Table of bulk modulus and density for crystals that contain carbon

Below are 12 crystals that contain carbon with their bulk modulus and density. I computed every value in UPET at the PET-MAD-S 1.6 level.

```
crystal     structure  bulk modulus (GPa)  density (g/cm³)
TaNbCN           P321               278.1             10.5
V6CN2            P312               251.9              6.1
TiTa2NbC4         R3m               242.2             10.5
Ta4C3N           Fmm2               234.7             14.2
TaNbC2          Fd-3m               230.1             11.0
TiVC2          P4/mmm               222.4              5.3
Zr4Hf3C2N5       I4mm               210.6              9.7
Zr3HfCN3          R3m               205.2              8.5
Si7C5              Cm               159.4              3.0
Si5GePbC5          Cm               153.6              5.1
Ge5Sn4C           R3m                55.3              5.5
Cs4PdPtC4       P-3m1                33.8              5.0
```

Of all the crystals here, TaNbCN has the highest bulk modulus (278.1 GPa) and Cs4PdPtC4 the lowest bulk modulus (33.8 GPa). On the whole, a higher bulk modulus goes with a higher density in this table. Against this tendency, the density of V6CN2 (6.1 g/cm³) is lower than that of TaNbC2 (11.0 g/cm³), although V6CN2 has a higher bulk modulus (251.9 GPa against 230.1 GPa). For the 4 crystals that contain tantalum, the bulk modulus averages 246.3 GPa, against 161.5 GPa for the remaining ones.